# The band gaps of crystals that contain oxygen from calculation

I ran PBEsol calculations in FLEUR for 13 crystals that contain oxygen, and the table gives their band gaps. The crystal structures used here had been relaxed beforehand with r2SCAN. The mean atomic mass is fixed by the formula of each crystal, so it is not an output of the calculations.

| crystal | band gap (eV) | mean atomic mass (u) |
|---|---|---|
| LaLuO3 (P3m1) | 4.00 | 72.4 |
| NbGaO4 (I-4m2) | 1.82 | 37.8 |
| LiHf2BiO6 (Fm-3m) | 1.00 | 66.9 |
| W3MoO12 (I4mm) | 0.35 | 52.5 |
| ZnCuO2 (I4_1/amd) | 0.00 | 40.2 |
| Y4HfTi3O14 (R-3m) | 2.95 | 41.0 |
| HfTiO4 (I-4m2) | 2.23 | 48.4 |
| GaAgO2 (R-3m) | 0.63 | 52.4 |
| Al4CN2O (I-42m) | 1.88 | 20.5 |
| YAuO2 (R-3m) | 2.58 | 79.5 |
| MgO (rock salt) | 4.75 | 20.2 |
| Sr2TiSnO6 (Fm-3m) | 3.12 | 43.8 |
| Ag2PbO2 (C2/c) | 1.18 | 91.0 |

I see no clear connection between the band gap and the mean atomic mass of these crystals. Of the crystals in the table, MgO has the largest band gap, at 4.75 eV, and ZnCuO2 has the smallest band gap, at 0.00 eV. Band gaps calculated with PBEsol are usually smaller than measured ones. Whether each of these crystals can actually be made is not something these calculations show, and some exist only on paper.